# Films that contain gallium: electron affinity and band gap

Each row is one of 13 films that contain gallium. The electron affinity and band gap come from calculations with HSE06@PBE. The program was GPAW. The geometries come from an earlier relaxation with PBEsol.

```
crystal          crystal structure                     film  electron affinity (eV)  band gap (eV)
AlGa3O6(100)                     –  12 Å, Al at the surface                     3.8            4.3
Al2GaAs3(11-20)               P3m1                   10.0 Å                     4.2            1.4
GaPO4(100)                     I-4                    7.4 Å                     4.9            5.1
AlGaO3(10-11)                  R-3                   12.1 Å                     3.9            4.5
Ga2SiGeO7(010)                  Cm                    8.2 Å                     4.4            4.6
GaAs(110)              zinc blende                   10.0 Å                     4.0            1.3
Ga5InN6(10-10)                P31m                    9.7 Å                     4.1            2.6
Ga3InN4(010)                    Cm                    8.2 Å                     4.1            2.3
Ga3InAs2P2(010)                 Cm                    6.0 Å                     4.6            0.9
GaAgTeSe(010)                   Cc                    8.6 Å                     3.8            2.1
GaBP2(11-20)                  P3m1                    5.2 Å                     5.0            0.7
Ga3SbAs2(100)                   C2                   12.4 Å                     3.8            1.3
Ga2Se3(0001)                P6_122                   12.8 Å                     4.4            2.0
```

The largest band gap belongs to GaPO4(100), with 5.1 eV. The smallest band gap belongs to GaBP2(11-20), with 0.7 eV. Knowing the band gap of a crystal here does not help to guess its electron affinity. The mean band gap is 4.6 eV for the 4 crystals that contain oxygen, and 1.6 eV for the rest.